Here we look at 8 films with (110) faces. For each one, PBEsol calculations in Quantum ESPRESSO 7.5 gave the mean nearest-neighbour distance and electron affinity shown in the table.

```
crystal	crystal structure	film	mean nearest-neighbour distance (Å)	electron affinity (eV)
Zn2GeO4(110)	I-42d	5.0 Å	1.80	5.450
HfTiO4(110)	C2/m	7.2 Å	1.88	3.929
CdSe(110)	zinc blende	4.3 Å	2.56	3.848
Sn4PbSe5(110)	I4/mmm	6.0 Å	2.74	3.437
NaAgO(110)	half-Heusler	5.9 Å	2.14	3.390
Si2N2O(110)	Cmc2_1	14.1 Å	1.66	3.020
Mg2P2O7(110)	C2/m	15.0 Å	1.63	2.322
CsKS(110)	half-Heusler	13.7 Å	3.24	1.494
```

Among these crystals, CsKS(110) has the smallest electron affinity (1.494 eV) and Zn2GeO4(110) the largest (5.450 eV). Knowing the mean nearest-neighbour distance of a crystal here tells you little about its electron affinity.